This table shows the elastic constant C11 and bulk modulus of 10 crystals that contain arsenic. None of the values is measured: all were calculated in UPET with PET-MAD-S 1.6.

| crystal | structure | C11 (GPa) | bulk modulus (GPa) |
|---|---|---|---|
| GaB4As2N3 | R3m | 229 | 187.9 |
| PdPtSbAs | P3m1 | 151 | 110.0 |
| Al3Ga2As4P | I-4m2 | 131 | 68.2 |
| Al4InAs3P2 | R3m | 127 | 68.9 |
| GaIn4As3P2 | R3m | 105 | 60.7 |
| AlIn5As6 | P-4m2 | 99 | 57.7 |
| Ag3Bi2AsSe6 | P-3m1 | 96 | 60.3 |
| CdSiAs2 | R3m | 85 | 58.2 |
| In5Sb4As | I-4m2 | 81 | 45.9 |
| Hg3As2 | Pn-3m | 57 | 49.6 |

The bulk modulus of GaB4As2N3, 187.9 GPa, is the highest in the table, while that of In5Sb4As, 45.9 GPa, is the lowest. Crystals with a higher elastic constant C11 tend to have a higher bulk modulus as well. Al3Ga2As4P and Al4InAs3P2 are one example that goes against this tendency. Al3Ga2As4P has the higher elastic constant C11 (131 GPa against 127 GPa), but its bulk modulus is lower: 68.2 GPa against 68.9 GPa. On average, the bulk modulus is 105.6 GPa for the 3 crystals that contain gallium and 64.4 GPa for the rest. Calculations of this kind do not tell us whether all of these crystals can actually be made, and some of them exist only on paper.